Using UPET and PET-MAD-S 1.6, the elastic constant C33, longitudinal speed of sound and elastic constant C44 were calculated for 13 crystals of space group I-42m. The results are tabulated below.

\begin{tabular}{lrrr}
\hline
crystal & C33 (GPa) & longitudinal speed of sound (km/s) & C44 (GPa) \\
\hline
Li2HgPbTe4 & 30.37 & 2.5 & 12.6 \\
KMg2GaS4 & 33.13 & 5.0 & 22.1 \\
Li2CdSiS4 & 52.80 & 5.0 & 24.3 \\
Mg2InAgSe4 & 57.72 & 3.9 & 22.1 \\
LiMg2GaS4 & 67.75 & 5.7 & 31.7 \\
Zn2AlAgSe4 & 75.24 & 4.2 & 31.2 \\
Mg2ZnCdS4 & 77.81 & 5.3 & 32.9 \\
Cu2HgSiSe4 & 78.52 & 4.0 & 34.8 \\
MgZn3Se4 & 79.19 & 4.4 & 36.0 \\
LiCu2SbS4 & 80.54 & 4.7 & 32.9 \\
Cu2AgSbS4 & 82.97 & 4.5 & 29.6 \\
TaCu3S4 & 100.26 & 4.4 & 26.1 \\
Cu3AsS4 & 105.24 & 5.2 & 46.6 \\
\hline
\end{tabular}

Among the crystals listed, Cu3AsS4 has the highest elastic constant C44, at 46.6 GPa, while Li2HgPbTe4 has the lowest, at 12.6 GPa. Taken as a whole, the entries with a higher elastic constant C44 also show a higher elastic constant C33 in most cases.

One departure concerns Mg2ZnCdS4 and TaCu3S4. The elastic constant C44 is 32.9 GPa for Mg2ZnCdS4 and 26.1 GPa for TaCu3S4, while the elastic constant C33 is 77.81 GPa and 100.26 GPa respectively, so the elastic constant C33 of Mg2ZnCdS4 is lower despite the higher elastic constant C44. Splitting the table by whether the crystals contain copper gives mean elastic constants C44 of 34.0 GPa for those 5 and 26.6 GPa for the rest.